## Exercise: minimum direct gap and effective electron mass across crystals that contain tin

In this exercise we work with 7 crystals that contain tin, whose minimum direct gap and effective electron mass were computed at the LDA level in VASP. The crystal structures used here had previously been relaxed with PBE.

| crystal | structure | minimum direct gap (eV) | electron mass (mₑ) |
|---|---|---|---|
| SnO2 | Pbcn | 0.986 | 0.16 |
| Ba2Sn3PbO9 | P4/mmm | 1.202 | 0.18 |
| ZrHfSn2O8 | Pmmm | 1.659 | 0.30 |
| SnCO4 | P2_1 | 1.700 | 0.48 |
| BaZr2SnO6 | Pmm2 | 3.005 | 0.76 |
| CaZr2SnO6 | Pmm2 | 3.007 | 0.65 |
| Si3SnO8 | Immm | 3.245 | 0.34 |

As a rule, though not without exceptions, a larger minimum direct gap goes together with a larger effective electron mass in this table. Si3SnO8 runs against this trend. Its minimum direct gap is larger than that of BaZr2SnO6 (3.245 eV against 3.005 eV), yet its effective electron mass is smaller (0.34 mₑ against 0.76 mₑ). The minimum direct gap ranges from 0.986 eV for SnO2 up to 3.245 eV for Si3SnO8.